**Calculated mean nearest-neighbour distance, density and band gap of crystals that contain potassium**

We calculated the mean nearest-neighbour distance, density and band gap of 12 crystals that contain potassium with PBEsol, using VASP 6.6.1, and collect the results here. The mean atomic mass is included for reference and follows from the formula, not from any calculation.

| crystal | mean atomic mass (u) | mean nearest-neighbour distance (Å) | density (g/cm³) | band gap (eV) |
|---|---|---|---|---|
| KCrF3 (cubic perovskite) | 30 | 2.232 | 3.5 | 0.00 |
| K2Li2I2O (I4/mmm) | 52 | 2.306 | 3.0 | 2.76 |
| K2AuCl3 (P-3m1) | 64 | 2.924 | 4.0 | 1.30 |
| K3BrO (Pm-3m) | 43 | 2.802 | 2.6 | 0.90 |
| KNaMgF4 (I4mm) | 23 | 2.102 | 2.8 | 6.11 |
| RbKWCl6 (F-43m) | 58 | 2.602 | 3.7 | 0.00 |
| Rb3KZnP2 (R3m) | 60 | 2.864 | 2.8 | 0.84 |
| KNaIn2Te4 (I422) | 100 | 3.008 | 5.2 | 0.74 |
| K3Ba (Fm-3m) | 64 | 4.452 | 1.6 | 0.00 |
| K2GeSnCl6 (P4/mmm) | 48 | 2.824 | 2.6 | 0.00 |
| K2AuPCl6 (Fm-3m) | 52 | 2.642 | 3.5 | 0.00 |
| KLi3PbO4 (P-1) | 37 | 2.044 | 5.0 | 1.62 |

Crystals with a higher mean atomic mass mostly have a larger mean nearest-neighbour distance as well, though the trend is not strict. The trend does not hold for RbKWCl6 and K2GeSnCl6. With 58 u against 48 u, RbKWCl6 has the higher mean atomic mass, and still its mean nearest-neighbour distance, at 2.602 Å, is smaller than that of K2GeSnCl6, at 2.824 Å. The mean nearest-neighbour distance spans from 2.044 Å for KLi3PbO4 to 4.452 Å for K3Ba. Calculations of this kind do not show whether all of these crystals can be made. Some of them exist only on paper.